# Point defects in crystals that contain arsenic: calculated outward shift of the neighbours, defect formation energy and maximum shift of a host atom

The outward shift of the neighbours, defect formation energy and maximum shift of a host atom of 12 point defects in crystals that contain arsenic were obtained from PET-OMat-S calculations performed with UPET 0.3.1 and are collected in the table.

| crystal | crystal structure | defect | mean outward shift of neighbours (Å) | defect formation energy (eV) | max. shift of a host atom (Å) |
|---|---|---|---|---|---|
| GaIn2As2P | P3m1 | P-on-Ga antisite, cell of 24 atoms | −0.033 | 1.819 | 0.180 |
| Al3As2P | I-4m2 | As-on-Al antisite (next to 4 As), cell of 54 atoms | 0.113 | 2.073 | 0.113 |
| Ga6Sb3As2P | Pm | Ga vacancy (site 2 of 6), cell of 23 atoms | −0.275 | 1.975 | 0.343 |
| Al4As3P | Amm2 | Al vacancy (next to 4 As), cell of 63 atoms | −0.295 | 3.829 | 0.295 |
| ZnSnAs2 | P3m1 | Sn vacancy, cell of 35 atoms | −0.275 | 2.758 | 0.335 |
| Ga3AlAs4 | Pmm2 | Al-on-As antisite (next to 2 Al and 2 Ga), cell of 32 atoms | 0.053 | 2.799 | 0.086 |
| Co2Cu2SbAs | P4mm | As vacancy, cell of 23 atoms | −0.033 | 2.818 | 0.195 |
| Al3GaAs2P2 | Pm | As vacancy (next to 4 Al), cell of 31 atoms | −0.168 | 3.594 | 0.324 |
| TiCdAsP | R3m | Ti vacancy, +1% biaxial strain in the (0001) plane, cell of 31 atoms | −0.643 | 1.976 | 2.021 |
| In5As2P3 | Imm2 | P vacancy (site 1 of 2), cell of 29 atoms | −0.130 | 2.135 | 0.262 |
| Al5As3P2 | R3m | Al-on-P antisite (site 2 of 2), cell of 70 atoms | 0.184 | 3.822 | 0.191 |
| Al3SbAs2 | P3m1 | As-on-Sb antisite (site 2 of 2), cell of 36 atoms | −0.148 | −0.850 | 0.157 |

A larger maximum shift of a host atom is, in most cases, accompanied by a smaller outward shift of the neighbours. Not every pair fits. For the As vacancy in Co2Cu2SbAs the maximum shift of a host atom is 0.195 Å and the outward shift of the neighbours is −0.033 Å. For the As-on-Sb antisite in Al3SbAs2 they are 0.157 Å and −0.148 Å. The outward shift of the neighbours of the As vacancy in Co2Cu2SbAs is larger, although its maximum shift of a host atom is larger. The largest outward shift of the neighbours in the table is found for the Al-on-P antisite in Al5As3P2 (0.184 Å), and the smallest for the Ti vacancy in TiCdAsP (−0.643 Å).

The energies given are for neutral defects, with atoms taken from or given to the pure elements.